# Computed lattice parameter b and lattice parameter a, crystals of space group P1 that contain nitrogen

Below are lattice parameter b and lattice parameter a of 9 crystals of space group P1 that contain nitrogen. All values come from MACE-MPA-0+D3(BJ) calculations run in MACE.

```
crystal      b (Å)   a (Å)
Mg3ZnSi4N8    5.27  4.9946
Si3GeN4O2     5.30  4.9245
TiSi2GeN4O2   5.42  5.0283
HfSiGe2N4O2   5.59  5.1677
SiGe2PbN4O2   5.60  5.1941
Ti2SiGeN4O2   5.64  5.1599
ZrHf2Si3N8    5.70  5.6879
YAl2Ga2InN6   5.74  5.2491
Y2AlGa2InN6   5.93  5.3338
```

In most cases a larger lattice parameter a comes with a larger lattice parameter b. The comparison between Mg3ZnSi4N8 and Si3GeN4O2 breaks the pattern. The lattice parameter a is 4.9946 Å for Mg3ZnSi4N8 and 4.9245 Å for Si3GeN4O2, but the lattice parameter b of Mg3ZnSi4N8, 5.27 Å, is smaller than the 5.30 Å found for Si3GeN4O2.